This page collects calculated maximum zone-centre phonon frequency without LO shift and elastic constant C12 for 16 crystals of space group R3m. The calculations used GFN1-xTB as implemented in tblite.

| crystal | max. phonon at Γ, no LO shift (cm⁻¹) | C12 (GPa) |
|---|---|---|
| GaB4P2N3 | 1033 | 128 |
| AlB3P2N2 | 869 | 134 |
| HfSi4C5 | 854 | 106 |
| InB3P4 | 781 | 69 |
| B4SbAs2P | 763 | 71 |
| HfTi3CN3 | 566 | 149 |
| Ge4Sn5C | 512 | 58 |
| Si8GeSn | 466 | 52 |
| Al4SbAsP2 | 455 | 60 |
| Si9GeSn6 | 454 | 50 |
| Si6GeSn3 | 451 | 49 |
| Al6GaP7 | 421 | 43 |
| Al5As4P | 418 | 49 |
| Al3Ga2As3P2 | 415 | 44 |
| SiGeSn3 | 375 | 59 |
| AlGa4As5 | 332 | 37 |

The elastic constant C12 is highest for HfTi3CN3 and lowest for AlGa4As5, with values of 149 GPa and 37 GPa. Crystals with a higher maximum zone-centre phonon frequency without LO shift mostly have a higher elastic constant C12 as well. Compare Si6GeSn3 and SiGeSn3: the maximum zone-centre phonon frequency without LO shift of Si6GeSn3 is higher (451 cm⁻¹ against 375 cm⁻¹), while its elastic constant C12 of 49 GPa is lower than the 59 GPa of SiGeSn3. HfSi4C5 and HfTi3CN3 also go against the trend: HfSi4C5 has the higher maximum zone-centre phonon frequency without LO shift (854 cm⁻¹ against 566 cm⁻¹), yet its elastic constant C12 is lower than that of HfTi3CN3 (106 GPa against 149 GPa).

Calculations of this kind do not show whether all of these crystals can be made. Some exist only on paper.